**Net spin moments per atom in a set of crystals of space group R-3m**

The following table covers 8 crystals of space group R-3m. Their net spin moments per atom are not measured values but results of PBE+U calculations that I carried out with VASP. Before these calculations, I relaxed the crystal structures with PBEsol. The mean atomic mass in the table is not a result of the calculations but follows from the chemical formula.

```json
[
  {"crystal": "Fe2SeO", "mean atomic mass (u)": 52, "net moment per atom (μB)": 1.849},
  {"crystal": "Mn2SeO", "mean atomic mass (u)": 51, "net moment per atom (μB)": 2.452},
  {"crystal": "Cr2SeO", "mean atomic mass (u)": 50, "net moment per atom (μB)": 2.000},
  {"crystal": "MnS", "mean atomic mass (u)": 43, "net moment per atom (μB)": 0.000},
  {"crystal": "FeNi3Ag2O8", "mean atomic mass (u)": 41, "net moment per atom (μB)": 0.428},
  {"crystal": "CoO", "mean atomic mass (u)": 37, "net moment per atom (μB)": 0.000},
  {"crystal": "NiO", "mean atomic mass (u)": 37, "net moment per atom (μB)": 0.000},
  {"crystal": "MnO", "mean atomic mass (u)": 35, "net moment per atom (μB)": 0.000}
]
```

The 3 crystals that contain selenium have a mean net spin moment per atom of 2.100 μB, and the others one of 0.086 μB. The table shows a general trend of higher mean atomic masses in crystals with larger net spin moments per atom. Compared with Fe2SeO, Mn2SeO has a larger net spin moment per atom, 2.452 μB against 1.849 μB. Its mean atomic mass, however, is lower: 51 u for Mn2SeO and 52 u for Fe2SeO.